## Calculated Young's modulus and volume per atom of crystals of space group Cmmm that contain carbon

Shown below are 7 crystals of space group Cmmm that contain carbon with their Young's modulus and volume per atom. All values were calculated with PET-OMat-S using UPET.

| crystal | Young's modulus (GPa) | volume per atom (Å³) |
|---|---|---|
| NbV3C4 | 456.9 | 9.7 |
| Ti8CN7 | 410.0 | 9.7 |
| NbAl3C4 | 282.8 | 10.2 |
| Ta3NbC4 | 442.7 | 11.3 |
| Ta2NbC3 | 439.1 | 11.3 |
| HfTa4NbC6 | 447.5 | 11.4 |
| Ti8CN3 | 300.0 | 12.6 |

In this table, the Young's modulus and the volume per atom show no clear relation to each other.